**Point defects in crystals that contain copper: change in volume per atom and density of states near the Fermi level**

This page collects calculated values of change in volume per atom and density of states near the Fermi level for 15 point defects in crystals that contain copper. All calculations were carried out in VASP with PBEsol.

```
crystal    crystal structure                                                               defect  change in volume (%)  DOS within 0.4 eV of the Fermi level (states/eV per atom)
MgCu2                   R-3m  Au-doped, −1.5% biaxial strain in the (111) plane, cell of 24 atoms                  -0.5                                                        0.4
Cu                       fcc                                                               3.7% V                   1.2                                                        0.4
BaCuP               P6_3/mmc                                           Ge-doped, cell of 24 atoms                   1.4                                                        0.3
CuRh2Se4              spinel                                           Ti-doped, cell of 28 atoms                  -0.2                                                        0.4
Cu2NF                  P-4m2                                            O-doped, cell of 32 atoms                   0.7                                                        0.4
Cu3Sn               P6_3/mmc                                                             16.7% Pt                   3.3                                                        0.3
Mg6GaCu                 Amm2                                           Li-doped, cell of 32 atoms                  -0.3                                                        0.3
Al5Cu3Ru2               C2/m                                                               20% Ge                   0.5                                                        0.3
Al4CuIr                 I422                                           Ru-doped, cell of 24 atoms                  -0.1                                                        0.4
BaCu2AsP                I4mm                                           Sb-doped, cell of 25 atoms                   1.7                                                        0.5
CuS                 P6_3/mmc                                                             16.7% Ag                   5.1                                                        0.3
Nb2AlCu                 Pmmm                      12.5% Zn, +1% biaxial strain in the (001) plane                   0.4                                                        0.6
Al7Cu                   C2/m                                           Cd-doped, cell of 24 atoms                   1.6                                                        0.4
ZnCuO2                  P3m1                                                               25% Ga                   0.8                                                        0.6
ZrCuSiAs              P4/nmm                                                             12.5% Hf                  -0.2                                                        0.2
```

The changes in volume per atom range from -0.5 % for Au-doped MgCu2 to 5.1 % for CuS with 16.7% Ag. No clear relation between the change in volume per atom and the density of states near the Fermi level is apparent in this table.